# Calculated density of states near the Fermi level and defect formation energy for point defects in crystals that contain zinc

Each row gives density of states near the Fermi level and defect formation energy for one of 9 point defects in crystals that contain zinc. The numbers were calculated with r2SCAN, using VASP.

```
crystal	crystal structure	defect	DOS within 0.4 eV of the Fermi level (states/eV per atom)	defect formation energy (eV)
ZrZn2	cubic Laves	Zn-on-Zr antisite, cell of 24 atoms	0.73	1.02
Zr6ZnSb2	P-62m	H interstitial, cell of 28 atoms	0.55	-0.76
ZnNi2Ge	Heusler	Ni-on-Zn antisite, cell of 32 atoms	0.49	0.01
MgZn2As2P4	P-42m	Zn vacancy, cell of 35 atoms	0.39	0.50
Mg7Zn	P-6m2	Mg-on-Zn antisite, cell of 72 atoms	0.32	-0.02
ZnCuAgPt	Pmm2	Ag-on-Zn antisite, cell of 32 atoms	0.29	0.48
La2MgZn3Al4	P-4m2	Zn interstitial, cell of 31 atoms	0.28	1.47
ZnSnAs2	R3m	As-on-Zn antisite, cell of 28 atoms	0.19	2.33
Mg2ZnHgO4	P4/mmm	Mg vacancy, cell of 31 atoms	0.12	4.00
```

Of all entries, the Mg vacancy in Mg2ZnHgO4 has the highest defect formation energy, 4.00 eV. The H interstitial in Zr6ZnSb2 has the lowest one, -0.76 eV. The defect formation energy and the density of states near the Fermi level tend to move in opposite directions. An example against the trend: the Zn-on-Zr antisite in ZrZn2 has a defect formation energy of 1.02 eV, the Mg-on-Zn antisite in Mg7Zn one of -0.02 eV. The density of states near the Fermi level of the Zn-on-Zr antisite in ZrZn2 is 0.73 states/eV per atom, which is higher than 0.32 states/eV per atom for the Mg-on-Zn antisite in Mg7Zn. All defects here carry no charge. The energies assume atoms are exchanged with the pure elements.